### Crystals that contain scandium, computed band gaps

This table covers 8 crystals that contain scandium. The columns give band gaps, calculated with PBE0 in the unnamed plane-wave code. Before these calculations, the structures had been relaxed with PBEsol. The mean atomic mass follows directly from the formula. It was not calculated.

| crystal | structure | band gap (eV) | mean atomic mass (u) |
|---|---|---|---|
| Sc3AlN4 | R-3m | 1.923 | 27.2 |
| Sc3GaN4 | R-3m | 2.239 | 32.6 |
| Sc3InN4 | R-3m | 2.418 | 38.2 |
| Sc2AlInN4 | R-3m | 3.294 | 36.0 |
| Sc3AlIn2N6 | P31m | 3.493 | 39.6 |
| YSc2Al3N6 | Cm | 4.574 | 28.7 |
| Sc2AlGaSiO8 | Cm | 6.207 | 26.4 |
| LuScF6 | P2/m | 8.671 | 41.7 |

LuScF6 has the largest band gap in the table, 8.671 eV. The smallest band gap belongs to Sc3AlN4, with 1.923 eV. No clear link between the band gap and the mean atomic mass appears here.